### Calculated band gaps for crystals that contain oxygen

The following table covers 9 crystals that contain oxygen and gives their band gaps as calculated with PBEsol in SIESTA 5.4.2. We relax all structures with PBE before these calculations. The mean atomic mass column reflects the formula of each crystal, not a computed value. The band gaps here come from PBEsol, which usually gives values smaller than measured ones.

```
crystal             band gap (eV)  mean atomic mass (u)
ZrHfO4 (Pmmn)               4.058                    56
HfGeO4 (I4_1/a)             3.935                    53
CaO (rock salt)             3.534                    28
Ba4MgZr5O15 (Cmmm)          2.781                    51
TaInO4 (P-4m2)              2.633                    60
Ba2LiOsO6 (Fm-3m)           0.000                    57
BaCaCd2O4 (P4/mmm)          0.000                    58
Ba2MnNiO6 (P4/mmm)          0.000                    48
ZrTi5O6 (P-6)               0.000                    36
```

The table shows no clear relation between the mean atomic mass and the band gap. ZrHfO4 and Ba2LiOsO6 agree closely in mean atomic mass at 56 u and 57 u, but their band gaps of 4.058 eV and 0.000 eV are clearly apart.